This table holds the c-axis thermal expansion coefficient at 300 K, elastic constant C44 and bulk modulus of 11 crystals of space group I4_1/amd. All values were computed in VASP 6.6.1 at the PBEsol level.

```
crystal  c-axis thermal expansion coefficient at 300 K (×10⁻⁶/K)  C44 (GPa)  bulk modulus (GPa)
SrCu2O2                                                      -17       24.1                83.5
ZrCO4                                                          2      126.5               217.8
LaPO4                                                          5       46.4               124.2
YPO4                                                           5       74.2               146.8
LuPO4                                                          5       81.6               157.1
ScPO4                                                          5       99.0               166.9
NbAl                                                           7       66.8               152.5
TiAl                                                           9       69.5               118.1
SrSi2                                                         12       45.9                59.1
CaCrO4                                                        15       32.4                77.6
Si                                                            26       60.3               116.0
```

As a tendency, the crystals with the higher bulk moduli are also those with the higher elastic constants C44, with some exceptions. Compare SrCu2O2 and SrSi2: the bulk modulus is 83.5 GPa for SrCu2O2 and 59.1 GPa for SrSi2, while the elastic constant C44 is 24.1 GPa and 45.9 GPa. So here the higher bulk modulus goes with the lower elastic constant C44. The bulk modulus ranges from 59.1 GPa for SrSi2 up to 217.8 GPa for ZrCO4. For ScPO4 166.9 GPa, YPO4 146.8 GPa, LaPO4 124.2 GPa, where one element moves down its group, the bulk modulus goes down at each step.